## Computed band gaps for crystals of space group Pm that contain nitrogen

Using GPAW, the band gaps of 10 crystals of space group Pm that contain nitrogen were calculated with PBE0@PBE. The results are tabulated below. The crystal structures had been relaxed beforehand with PBEsol. Values of mean atomic mass are taken from the formula and were not calculated.

| crystal | mean atomic mass (u) | band gap (eV) |
|---|---|---|
| La8Se3S3N4 | 83.36 | 2.6 |
| SiGePbN4 | 51.99 | 2.3 |
| HfSi2GeSn2N8 | 46.91 | 3.4 |
| GaIn2BN4 | 45.78 | 2.4 |
| YAl2Ga4InN8 | 40.54 | 3.3 |
| Al3Ga3In2N8 | 39.49 | 3.3 |
| SiGeSnN4 | 39.35 | 3.6 |
| ZnGa6SiN8 | 38.99 | 3.8 |
| Si2GeN4 | 26.40 | 6.0 |
| Al5GaN6 | 24.06 | 5.1 |

- Where the band gap is larger, the mean atomic mass is usually lower.
- One exception is given by HfSi2GeSn2N8 and YAl2Ga4InN8, with values of band gap of 3.4 eV and 3.3 eV and values of mean atomic mass of 46.91 u and 40.54 u. Here the crystal with the larger band gap, HfSi2GeSn2N8, has the higher mean atomic mass.
- The largest band gap in the table is found for Si2GeN4 (6.0 eV), the smallest for SiGePbN4 (2.3 eV).